## Table: maximum gap near the Fermi level, distance to the site's neighbours and change in volume per atom for point defects in crystals that contain tin

Below are 12 point defects in crystals that contain tin with their maximum gap near the Fermi level, distance to the site's neighbours and change in volume per atom, as calculated in the unnamed plane-wave code with PBEsol.

| crystal | crystal structure | defect | max. gap near the Fermi level (eV) | mean distance to neighbours (Å) | change in volume (%) |
|---|---|---|---|---|---|
| Rb2SnCl6 | Fm-3m | Ga-doped, cell of 36 atoms | 2.4 | 2.36 | -1.92 |
| ZnSnO3 | R-3 | Ta-doped, cell of 40 atoms | 1.5 | 2.01 | 0.83 |
| Si12Ge3Sn | Cm | Al-doped, cell of 48 atoms | 0.2 | 2.43 | 0.50 |
| ThPdSn | half-Heusler | 25% As | 0.2 | 2.88 | -2.21 |
| Ba2SnO4 | I4/mmm | P-doped, cell of 35 atoms | 1.4 | 2.39 | 5.00 |
| Al4SnO8 | C2/m | N-doped, cell of 39 atoms | 2.7 | 1.99 | 0.58 |
| Cu2ZnSnS4 | I-4 | Sc-doped, cell of 32 atoms | 0.3 | 2.44 | -0.37 |
| SnS2 | Fd-3m | Se-doped, cell of 24 atoms | 0.8 | 2.52 | -1.49 |
| Sn2S3 | Pnma | 6.25% Bi | 0.4 | 2.75 | 0.48 |
| ZnSnP2 | I-42d | 10% Te | 0.5 | 2.79 | 2.41 |
| SnO2 | I4_1/amd | F-doped, cell of 30 atoms | 1.2 | 2.26 | 2.42 |
| ThPtSn | half-Heusler | La-doped, cell of 24 atoms | 0.7 | 2.99 | 0.16 |

- Of all crystals in the table, La-doped ThPtSn has the largest distance to the site's neighbours (2.99 Å) and N-doped Al4SnO8 the smallest distance to the site's neighbours (1.99 Å).
- There is a rough trend that the distance to the site's neighbours is smaller where the maximum gap near the Fermi level is larger.
- The trend breaks for La-doped ThPtSn and Al-doped Si12Ge3Sn. La-doped ThPtSn has a maximum gap near the Fermi level of 0.7 eV and Al-doped Si12Ge3Sn one of 0.2 eV, yet the distance to the site's neighbours is 2.99 Å for La-doped ThPtSn and 2.43 Å for Al-doped Si12Ge3Sn, so larger for La-doped ThPtSn.
- If we split the table, the 4 crystals that contain oxygen average 2.16 Å in distance to the site's neighbours, and the remaining ones 2.65 Å.